Computed mean nearest-neighbour distance and density for crystals that contain phosphorus

The table below lists the mean nearest-neighbour distance and density of 12 crystals that contain phosphorus, calculated with PBEsol in VASP 6.6.1. The chemical formula fixes the mean atomic mass, so this quantity requires no calculation.

| crystal | structure | mean atomic mass (u) | mean nearest-neighbour distance (Å) | density (g/cm³) |
|---|---|---|---|---|
| LiMgPO4 | Pnma | 18 | 1.6964 | 2.998 |
| Ga7P5N2 | R3m | 48 | 2.1846 | 4.548 |
| Ni3P | I-4 | 52 | 2.2073 | 8.147 |
| MnP4 | I4/mmm | 36 | 2.2111 | 4.168 |
| Ga8As7P | P3m1 | 70 | 2.4291 | 5.176 |
| GaInSbP | Pmn2_1 | 84 | 2.4863 | 5.281 |
| Ga3In2As4P | I-4m2 | 77 | 2.4869 | 5.261 |
| ZrCuSiP | P4/nmm | 53 | 2.4976 | 5.984 |
| Nb2As3P | Cm | 74 | 2.5343 | 7.136 |
| TiInP2 | P4/mmm | 56 | 2.5738 | 5.181 |
| In4SbAsP2 | P1 | 90 | 2.5927 | 5.266 |
| Pr3BePTe4 | P-43m | 108 | 2.6978 | 5.581 |

There is a general tendency for the mean atomic mass to be higher when the mean nearest-neighbour distance is larger. The tendency does not hold for TiInP2 and GaInSbP: TiInP2 has the larger mean nearest-neighbour distance of the two, 2.5738 Å against 2.4863 Å, but its mean atomic mass, 56 u, is lower than that of GaInSbP, 84 u. Values of the mean nearest-neighbour distance extend from 2.6978 Å in the case of Pr3BePTe4 to 1.6964 Å in the case of LiMgPO4.